## Properties of crystals that contain copper: formation energy and volume per atom

For 10 crystals that contain copper, the formation energy and volume per atom were computed with PBEsol using Quantum ESPRESSO, and the results are given in the table. Unlike the other columns, the mean atomic mass is derived from the formula rather than from the calculations.

| crystal | structure | mean atomic mass (u) | formation energy (eV/atom) | volume per atom (Å³) |
|---|---|---|---|---|
| Ba2Cu3AgO4 | C2/m | 63.7 | -1.3153 | 16.62 |
| Ga2CuAuO4 | P-6m2 | 58.0 | -1.3034 | 11.44 |
| Ni3Cu7Ag2 | P-4m2 | 69.7 | 0.1020 | 11.92 |
| NiCuSb2 | P-3m1 | 91.4 | -0.1616 | 17.86 |
| Al4CuAu | Cccm | 61.4 | -0.2165 | 15.80 |
| CuCl | wurtzite | 49.5 | -0.4103 | 18.40 |
| CoCu2Ag | Pmm2 | 73.5 | 0.2846 | 12.55 |
| CuAgAu | I4mm | 122.8 | -0.0083 | 14.98 |
| CuInS2 | R-3m | 60.6 | -0.3851 | 22.33 |
| In3Cu5O4 | C2/m | 60.5 | -0.4170 | 16.01 |

As a rule, though with some exceptions, the formation energy is higher for crystals whose mean atomic mass is higher. Against this tendency, the formation energy of Ba2Cu3AgO4 is lower than that of CuCl, -1.3153 eV/atom as opposed to -0.4103 eV/atom, even though Ba2Cu3AgO4 has the higher mean atomic mass of the two (63.7 u as opposed to 49.5 u). Averaged over the 3 crystals that contain oxygen, the formation energy is -1.0119 eV/atom. The remaining crystals give a mean of -0.1136 eV/atom. Among these crystals, CoCu2Ag shows the highest formation energy (0.2846 eV/atom), while Ba2Cu3AgO4 shows the lowest (-1.3153 eV/atom).